Notes on band gaps of crystals of two elements

This table holds the band gaps of 10 crystals of two elements, calculated with PBE+D3 in Quantum ESPRESSO. The geometries come from an earlier relaxation with PBEsol. The mean atomic mass column comes straight from the formula, not from the calculations.

| crystal | structure | mean atomic mass (u) | band gap (eV) |
|---|---|---|---|
| Al4C3 | R-3m | 21 | 1.3 |
| Mg3P2 | P-3m1 | 27 | 1.2 |
| Ge3N4 | P6_3/m | 39 | 2.2 |
| RbCl | rock salt | 60 | 5.1 |
| CaGe2 | R-3m | 62 | 0.0 |
| CaGe2 | Cmmm | 62 | 0.0 |
| CaGe2 | CdI2 type | 62 | 0.0 |
| SnC | wurtzite | 65 | 1.0 |
| SnSb | Pmna | 120 | 0.0 |
| CuAu3 | Cu3Au type | 164 | 0.0 |

Averaged over the 3 crystals that contain calcium, the band gap is 0.0 eV. For the rest it is 1.5 eV. As a rule in this table, a larger band gap goes together with a lower mean atomic mass. I note RbCl against Al4C3 as an exception: the band gap is 5.1 eV vs. 1.3 eV, so the band gap of RbCl is larger, while its mean atomic mass, 60 u, is higher than the 21 u I get for Al4C3.